# Density and mean nearest-neighbour distance computed for a set of crystals of two elements

For this entry we calculated the density and mean nearest-neighbour distance of 10 crystals of two elements, using LDA as implemented in VASP 6.6.1. We list the mean atomic mass for reference only, since it comes from the formula and not from the calculations.

| crystal | structure | density (g/cm³) | mean atomic mass (u) | mean nearest-neighbour distance (Å) |
|---|---|---|---|---|
| LiF | zinc blende | 2.31 | 12.97 | 1.8221 |
| BeCl2 | fluorite | 2.62 | 26.64 | 2.5424 |
| FeO | I-4m2 | 5.86 | 35.92 | 1.8769 |
| AlNi3 | Cu3Au type | 7.97 | 50.77 | 2.4638 |
| SiGe2 | P-3m1 | 4.44 | 57.78 | 2.4035 |
| AgMo | WC type | 10.91 | 101.91 | 2.7199 |
| Ga7Pt3 | Im-3m | 10.83 | 107.33 | 2.5524 |
| YI3 | C2/m | 4.95 | 117.40 | 2.9762 |
| DyAs | R-3m | 8.61 | 118.71 | 2.8395 |
| Ir5Ru | C2/m | 21.26 | 177.03 | 2.6825 |

Crystals with a higher density tend to have a higher mean atomic mass as well, though this is a tendency and not a strict rule. An exception to watch for is FeO. Its density of 5.86 g/cm³ is above the 4.44 g/cm³ of SiGe2, and still its mean atomic mass (35.92 u) is lower than that of SiGe2 (57.78 u). The lower density of SiGe2 compared with FeO, despite its heavier atoms, comes from the room they take up: 21.60 Å³ per atom against 10.17 Å³. Density is the mean atomic mass divided by the volume per atom, so nothing else is needed to explain it.